## Results for crystals of space group Pmn2_1: band gaps

For 7 crystals of space group Pmn2_1 I calculated the band gaps with SCAN, using VASP, and the following table sets out the results. I should add that the structures themselves were relaxed earlier with r2SCAN, not with the method used for these values. The mean atomic mass is taken from the formula, so it is not a calculated result like the rest of the table.

| crystal | band gap (eV) | mean atomic mass (u) |
|---|---|---|
| ZnBi2O6 | 0.19 | 64 |
| CdBi2O6 | 0.24 | 70 |
| TiNiGe2 | 0.00 | 63 |
| Ag3PSe4 | 0.78 | 84 |
| HfNiGe2 | 0.00 | 96 |
| Si2Ge3Sn | 0.53 | 65 |
| ZrIr2MoSi2 | 0.00 | 105 |

A plot of band gap against mean atomic mass for these crystals would show no clear trend. A near match in mean atomic mass, 64 u for ZnBi2O6 and 65 u for Si2Ge3Sn, does not carry over to the band gap, which is 0.19 eV and 0.53 eV.